The volume per atom, Poisson's ratio and shear modulus of crystals of three elements

Here we collect the volume per atom, Poisson's ratio and shear modulus of 11 crystals of three elements. Every value was calculated with PET-MAD-S 1.6, using UPET 0.3.1.

```
crystal,structure,volume per atom (Å³),Poisson's ratio,shear modulus (GPa)
LiCdF3,cubic perovskite,16.312,0.370,19.2
TaVN,P3m1,11.863,0.337,88.7
In2CS,P3m1,20.907,0.308,31.6
In3AsP2,C222,26.597,0.304,27.7
Zn5Te4S,R3m,26.692,0.284,25.6
GaIn3P4,Cm,24.300,0.281,34.6
WMo2N3,P6_3/mmc,9.989,0.260,175.7
ZrHf5N4,Pm,13.959,0.238,115.5
AlWSe4,C2/m,21.748,0.235,38.4
Ti4CN2,I4/mmm,10.990,0.221,138.7
Sc2GeTe,R-3m,23.331,0.192,48.4
```

- If you sort the crystals by shear modulus, the volume per atom generally falls as you go, if not at every single step.
- GaIn3P4 goes against this: its shear modulus is higher than that of LiCdF3 (34.6 GPa against 19.2 GPa), yet its volume per atom is larger (24.300 Å³ against 16.312 Å³).
- No crystal here goes above the shear modulus of WMo2N3, which is 175.7 GPa, or below that of LiCdF3, which is 19.2 GPa.
- The 4 crystals that contain nitrogen have a mean shear modulus of 129.7 GPa. The others average 32.2 GPa.